VASP 6.6.1 calculations at the PBE+D3(BJ) level supplied the elastic constant C12, shear modulus, band gap and Poisson's ratio of the 13 crystals that contain lanthanum collected here.

| crystal | structure | C12 (GPa) | shear modulus (GPa) | band gap (eV) | Poisson's ratio |
|---|---|---|---|---|---|
| LaYGeI2 | R3m | 18 | 15.8 | 0.238 | 0.248 |
| LaScTe3 | P3m1 | 20 | 4.8 | 0.983 | 0.412 |
| LaAlTe3 | P3m1 | 22 | 13.8 | 0.530 | 0.297 |
| LaGaTe3 | P3m1 | 23 | 13.7 | 0.326 | 0.312 |
| LaInTe3 | P3m1 | 24 | 10.9 | 0.668 | 0.345 |
| La2Se3 | R-3m | 25 | 11.5 | 1.845 | 0.332 |
| LaIO | P4/nmm | 28 | 23.8 | 3.196 | 0.202 |
| La3In | Cu3Au type | 32 | 21.1 | 0.000 | 0.284 |
| LaTeCl | P6_3mc | 32 | 17.0 | 2.216 | 0.327 |
| La3Pb | Cu3Au type | 34 | 24.6 | 0.000 | 0.268 |
| La3Sn | Cu3Au type | 35 | 27.1 | 0.000 | 0.259 |
| LaBiTe2O | P4/nmm | 50 | 20.4 | 0.516 | 0.336 |
| LaH2 | fluorite | 53 | 33.4 | 0.000 | 0.282 |

The highest elastic constant C12 in the table belongs to LaH2, at 53 GPa, and the lowest elastic constant C12 to LaYGeI2, at 18 GPa. As a rule, though not without exceptions, the elastic constant C12 is higher where the shear modulus is higher. One pair that goes against it is LaYGeI2 and LaInTe3. Although LaYGeI2 has the higher shear modulus, 15.8 GPa compared with 10.9 GPa, its elastic constant C12 of 18 GPa is lower than the 24 GPa of LaInTe3.